Calculated band gap and effective hole mass for crystals that contain arsenic

This table gives calculated band gap and effective hole mass for 16 crystals that contain arsenic. All values come from mBJ calculations that we run in VASP. We first relax all structures with PBE and then carry out the calculations on them.

```
crystal              band gap (eV)  hole mass (mₑ)
In4SbAsP2 (P-42m)            0.444           0.112
Ga4SbAs2P (Pm)               0.546           0.164
In3As2P (I-4m2)              0.653           0.127
Al2Ga3Sb2As3 (Imm2)          1.098           0.302
Al6GaBAs8 (P-42m)            1.406           0.278
Al4GaIn3As2P6 (Cm)           1.837           0.327
Y2Mg3As4 (P-43m)             1.844           0.607
Al2InAs2P (Imm2)             1.933           0.295
Al4Ga3InAs2P6 (Cm)           2.043           0.331
Al4AsP3 (Amm2)               2.112           0.370
Al2AsP (R3m)                 2.149           0.344
Al2Ga2AsP3 (Pm)              2.154           0.311
Al2Ga3As3P2 (Imm2)           2.182           0.271
Al5As2P3 (I-4m2)             2.217           0.417
Al3As2P (I-4m2)              2.231           0.338
PbSbAsO6 (P312)              3.183           0.727
```

- PbSbAsO6 has the largest band gap in the table (3.183 eV), and In4SbAsP2 has the smallest band gap (0.444 eV).
- The band gap and the effective hole mass mostly rise together: a larger band gap usually comes with a larger effective hole mass.
- Compared with Y2Mg3As4, Al2Ga3As3P2 goes against the trend. It has a larger band gap, 2.182 eV instead of 1.844 eV, and still its effective hole mass of 0.271 mₑ is smaller than the 0.607 mₑ of Y2Mg3As4.
- The band gap is almost the same for Al4GaIn3As2P6 (1.837 eV) and Y2Mg3As4 (1.844 eV). Their effective hole masses, 0.327 mₑ and 0.607 mₑ, are clearly different.